### Results for crystals that contain yttrium: minimum direct gaps

For 12 crystals that contain yttrium, the minimum direct gaps were calculated with MS2 using VASP. The results are tabulated below. The calculations started from structures already relaxed with PBEsol. Mean atomic mass was not a result of the runs. It was worked out from each formula.

```
crystal  structure  mean atomic mass (u)  minimum direct gap (eV)
YSc5N6        P2/m                  33.1                    0.223
LaY2N3       P-3m1                  59.8                    0.456
Y2AlBN4         Pm                  34.0                    0.757
Y2ScN3       P-3m1                  44.1                    0.840
YAlN2     I4_1/amd                  36.0                    1.350
YInN2     I4_1/amd                  57.9                    1.642
YAl3N4        Pmmm                  28.2                    1.950
YAl5N6        P2/m                  25.7                    2.219
YTaO4         P2_1                  55.6                    3.494
Y2O3         P-3m1                  45.2                    4.913
Y2Si2O7       C2/m                  31.5                    5.215
YOF           R-3m                  41.3                    5.340
```

The mean atomic mass and the minimum direct gap did not follow each other in any clear way here. The mean minimum direct gap was 4.740 eV among the 4 crystals that contain oxygen and 1.180 eV among the rest.